The table below lists the mean nearest-neighbour distance and work function of 13 films with (111) faces, all calculated with r2SCAN in the unnamed plane-wave code.

| crystal | crystal structure | film | mean nearest-neighbour distance (Å) | work function (eV) |
|---|---|---|---|---|
| Ac3La(111) | Cu3Au type | 12.6 Å | 3.7319 | 3.0 |
| CeAl3(111) | Cu3Au type | 9.9 Å | 2.8800 | 3.4 |
| Th3Na(111) | Cu3Au type | 14.3 Å | 3.4363 | 3.5 |
| YPb3(111) | Cu3Au type | 14.1 Å | 3.2415 | 3.7 |
| YSn3(111) | Cu3Au type | 10.7 Å | 3.1482 | 3.9 |
| Sc6In2O(111) | Fm-3m | 15.4 Å | 2.4296 | 3.9 |
| Al(111) | fcc | 11.7 Å | 2.8244 | 4.2 |
| Ti3Ag(111) | Cu3Au type | 9.3 Å | 2.8263 | 4.2 |
| NiSi2(111) | fluorite | 18.7 Å | 2.3115 | 4.6 |
| Cu9Ag6Au5(111) | – | 11 Å, Ag at the surface | 2.6129 | 4.7 |
| TaCo3(111) | Cu3Au type | 6.2 Å | 2.4936 | 5.0 |
| VIr3(111) | Cu3Au type | 4.4 Å | 2.4908 | 5.1 |
| Zn2Co3Pt15(111) | – | 11 Å, Zn at the surface | 2.6890 | 5.2 |

As a rule, though with exceptions, the work function is smaller where the mean nearest-neighbour distance is larger. Compare Zn2Co3Pt15(111) and Sc6In2O(111): Zn2Co3Pt15(111) has a mean nearest-neighbour distance of 2.6890 Å and Sc6In2O(111) one of 2.4296 Å, so Zn2Co3Pt15(111) has the larger mean nearest-neighbour distance. Its work function is larger, though: 5.2 eV for Zn2Co3Pt15(111), 3.9 eV for Sc6In2O(111). The largest mean nearest-neighbour distance belongs to Ac3La(111) (3.7319 Å), the smallest to NiSi2(111) (2.3115 Å).